### Calculated work function, mean nearest-neighbour distance and band gap of films that contain selenium

The following table gives the work function, mean nearest-neighbour distance and band gap for 9 films that contain selenium. Every entry is the result of a PBEsol calculation performed with VASP.

| crystal | crystal structure | film | work function (eV) | mean nearest-neighbour distance (Å) | band gap (eV) |
|---|---|---|---|---|---|
| ScSe(11-20) | NiAs type | 3.7 Å | 3.8 | 2.62 | 0.000 |
| Cu2SeO(110) | – | 8 Å, O at the surface | 5.6 | 2.03 | 0.000 |
| Mo2SeO3(100) | – | 9 Å, Se at the surface | 4.9 | 2.02 | 0.000 |
| NaNbSe2(11-20) | P6_3/mmc | 8.8 Å | 3.7 | 2.61 | 0.000 |
| Pb5TeSe4(11-20) | R-3m | 6.5 Å | 4.4 | 2.90 | 0.000 |
| InSe(010) | Pnnm | 22.1 Å | 4.3 | 2.68 | 0.000 |
| Co3Te4Se2(010) | – | 9 Å, Se at the surface | 5.0 | 2.43 | 0.000 |
| Ni2TeSe(11-20) | – | 8 Å, Se at the surface | 4.9 | 2.44 | 0.000 |
| OsSbSe(001) | P2_1/c | 5.9 Å | 4.7 | 2.45 | 0.000 |

On the whole, crystals with a larger mean nearest-neighbour distance have a smaller work function, although there are exceptions. I note an exception in Pb5TeSe4(11-20) and NaNbSe2(11-20). Although Pb5TeSe4(11-20) has a larger mean nearest-neighbour distance (2.90 Å) than NaNbSe2(11-20) (2.61 Å), its work function of 4.4 eV is larger than the 3.7 eV found for NaNbSe2(11-20).